Mean nearest-neighbour distance, maximum zone-centre phonon frequency without LO shift and density across a set of crystals of space group R-3m

The table lists 13 crystals of space group R-3m together with their mean nearest-neighbour distance, maximum zone-centre phonon frequency without LO shift and density, as calculated with HSE06 in the unnamed plane-wave code. The mean atomic mass in the table follows from the formula alone, so no calculation was needed for it.

```
crystal	mean atomic mass (u)	mean nearest-neighbour distance (Å)	max. phonon at Γ, no LO shift (cm⁻¹)	density (g/cm³)
Al4C3	20.6	1.960	890	3.0
KInSe2	78.0	2.916	193	4.7
V2AlC	35.2	2.183	732	4.9
TiVC2	30.7	2.086	775	5.5
ZrTiC2	40.8	2.231	714	5.9
Ga4C3	45.0	2.008	702	6.1
Nb2AlN	56.7	2.352	599	6.7
In4C3	70.8	2.225	555	7.0
LuSiO	73.0	2.264	475	7.4
ScHfN2	62.9	2.246	600	9.2
HfTiC2	62.6	2.222	732	9.2
Nb2Co3Mo	76.4	2.531	345	9.5
YHfN2	73.9	2.304	568	9.6
```

The maximum zone-centre phonon frequency without LO shift is highest for Al4C3 and lowest for KInSe2, with values of 890 cm⁻¹ and 193 cm⁻¹. On the whole, the maximum zone-centre phonon frequency without LO shift goes down as the mean atomic mass goes up, although some crystals may not fit the trend. The trend does not hold for HfTiC2 compared with Ga4C3. With 62.6 u against 45.0 u, HfTiC2 has the higher mean atomic mass, but its maximum zone-centre phonon frequency without LO shift of 732 cm⁻¹ is higher than that of Ga4C3, which is 702 cm⁻¹. The series Al4C3 890 cm⁻¹, Ga4C3 702 cm⁻¹, In4C3 555 cm⁻¹ changes one element down a group, and the maximum zone-centre phonon frequency without LO shift goes down every time. Averaged over the 7 crystals that contain carbon, the maximum zone-centre phonon frequency without LO shift is 729 cm⁻¹. The other crystals average 463 cm⁻¹.